Computed maximum gap near the Fermi level, change in volume per atom and distance to the site's neighbours of selected point defects in crystals that contain iodine

The calculations used PBE as implemented in GPAW 26.7.0. They were carried out for 11 point defects in crystals that contain iodine. The table gives the resulting maximum gap near the Fermi level, change in volume per atom and distance to the site's neighbours.

\begin{tabular}{lrrrrr}
\hline
crystal & crystal structure & defect & max. gap near the Fermi level (eV) & change in volume (\%) & mean distance to neighbours (Å) \\
\hline
LiGaAsI & R3m & 14.3\% Cd & 0.578 & 2.9 & 2.8316 \\
BaI2 & Pnma & 12.5\% Se & 2.162 & 1.1 & 3.2240 \\
NaAlAsI & Fmmm & 12.5\% Se, +1\% biaxial strain in the (010) plane & 1.132 & -0.7 & 2.4912 \\
BaLi4Se2I2 & P4/mmm & 12.5\% Cl & 1.865 & -0.7 & 2.6036 \\
SrI2 & Pnma & Br-doped, cell of 24 atoms & 3.828 & -0.8 & 3.1363 \\
RbI & CsCl type & Se-doped, cell of 32 atoms & 2.827 & -1.0 & 3.8046 \\
LiI & wurtzite & Cl-doped, cell of 36 atoms & 4.341 & -2.4 & 2.4621 \\
Ba2I2O & Ibam & 25\% Se & 2.504 & -3.2 & 3.8156 \\
TlI & rock salt & Se-doped, cell of 32 atoms & 1.883 & -3.2 & 3.1839 \\
Na3ICl2 & P-3m1 & S-doped, cell of 24 atoms & 2.756 & -3.7 & 2.9680 \\
CsPbI3 & I4/mcm & 16.7\% S & 1.055 & -8.4 & 2.6364 \\
\hline
\end{tabular}

The maximum gap near the Fermi level ranges from 0.578 eV for LiGaAsI with 14.3% Cd to 4.341 eV for Cl-doped LiI. In this table, the maximum gap near the Fermi level does not follow the change in volume per atom in any clear way.